Computed density and mean nearest-neighbour distance for crystals that contain selenium

We calculated the density and mean nearest-neighbour distance of 11 crystals that contain selenium with PET-MAD-S 1.6+D3(BJ) as implemented in UPET 0.3.1, and the table that follows reports the values obtained. The mean atomic mass in the table is not a result of the calculations but follows directly from the chemical formula.

```
crystal            mean atomic mass (u)  density (g/cm³)  mean nearest-neighbour distance (Å)
Hg2TeSe (P-4m2)                  151.94              7.9                                 2.72
WMo3Se6S2 (Cm)                    84.14              7.0                                 2.47
Mg6Te4SeS (C222)                  63.94              3.6                                 2.64
Sb4Te4SeS (Cm)                   110.85              6.1                                 2.88
Bi2Te2Se (R3m)                   150.43              7.6                                 3.01
Al2AsPSe4S4 (P-4)                 50.33              3.2                                 2.20
Cd2TeSe (F-43m)                  107.85              5.7                                 2.70
ScSbTeSe2 (R3m)                   90.45              5.5                                 2.76
BeSe (wurtzite)                   43.99              4.3                                 2.22
W2Se3S (P3m1)                    106.11              8.8                                 2.49
Zn4TeSeS2 (P3m1)                  66.53              5.0                                 2.39
```

As a rule, though not without exceptions, the crystals with a larger mean nearest-neighbour distance are also those with a higher mean atomic mass. One pair that departs from this trend is Mg6Te4SeS and WMo3Se6S2. Although the mean nearest-neighbour distance of Mg6Te4SeS is larger (2.64 Å compared with 2.47 Å), its mean atomic mass of 63.94 u is lower than the 84.14 u found for WMo3Se6S2. Another exception is found when Sb4Te4SeS is compared with Hg2TeSe. With 2.88 Å against 2.72 Å, Sb4Te4SeS has the larger mean nearest-neighbour distance of the two, yet its mean atomic mass is lower, namely 110.85 u as opposed to 151.94 u for Hg2TeSe.